Computed values for crystals of three elements: Young's modulus, density of states near the Fermi level, Debye temperature and elastic constant C44

What follows is a table of 8 crystals of three elements. The Young's modulus, density of states near the Fermi level, Debye temperature and elastic constant C44 given for each were calculated in VASP 6.6.1 with PBE.

```json
[
  {"crystal": "TaSiC2 (P-4m2)", "Young's modulus (GPa)": 168.6, "DOS within 0.2 eV of the Fermi level (states/eV per atom)": 0.529, "elastic Debye temperature (K)": 409.30, "C44 (GPa)": 68},
  {"crystal": "LiIn2Ru (Heusler)", "Young's modulus (GPa)": 108.6, "DOS within 0.2 eV of the Fermi level (states/eV per atom)": 0.508, "elastic Debye temperature (K)": 291.23, "C44 (GPa)": 69},
  {"crystal": "MgPtSb (half-Heusler)", "Young's modulus (GPa)": 91.7, "DOS within 0.2 eV of the Fermi level (states/eV per atom)": 0.430, "elastic Debye temperature (K)": 237.73, "C44 (GPa)": 38},
  {"crystal": "Sc3PbB (Pm-3m)", "Young's modulus (GPa)": 155.1, "DOS within 0.2 eV of the Fermi level (states/eV per atom)": 0.275, "elastic Debye temperature (K)": 407.38, "C44 (GPa)": 59},
  {"crystal": "TiTaCo2 (P4/mmm)", "Young's modulus (GPa)": 192.8, "DOS within 0.2 eV of the Fermi level (states/eV per atom)": 0.869, "elastic Debye temperature (K)": 364.49, "C44 (GPa)": 77},
  {"crystal": "RuWMo2 (Heusler)", "Young's modulus (GPa)": 233.8, "DOS within 0.2 eV of the Fermi level (states/eV per atom)": 1.337, "elastic Debye temperature (K)": 349.02, "C44 (GPa)": 102},
  {"crystal": "Ti3AuC (Pm-3m)", "Young's modulus (GPa)": 274.2, "DOS within 0.2 eV of the Fermi level (states/eV per atom)": 0.532, "elastic Debye temperature (K)": 502.70, "C44 (GPa)": 94},
  {"crystal": "VMoC2 (P4/mmm)", "Young's modulus (GPa)": 485.5, "DOS within 0.2 eV of the Fermi level (states/eV per atom)": 0.573, "elastic Debye temperature (K)": 800.21, "C44 (GPa)": 159}
]
```

- A higher density of states near the Fermi level mostly goes together with a higher elastic constant C44 in this table, although some crystals depart from this.
- TaSiC2 is an exception: its density of states near the Fermi level is higher than that of LiIn2Ru (0.529 states/eV per atom against 0.508 states/eV per atom), yet its elastic constant C44 is lower, 68 GPa against 69 GPa.
- The density of states near the Fermi level spans a range from 0.275 states/eV per atom for Sc3PbB up to 1.337 states/eV per atom for RuWMo2.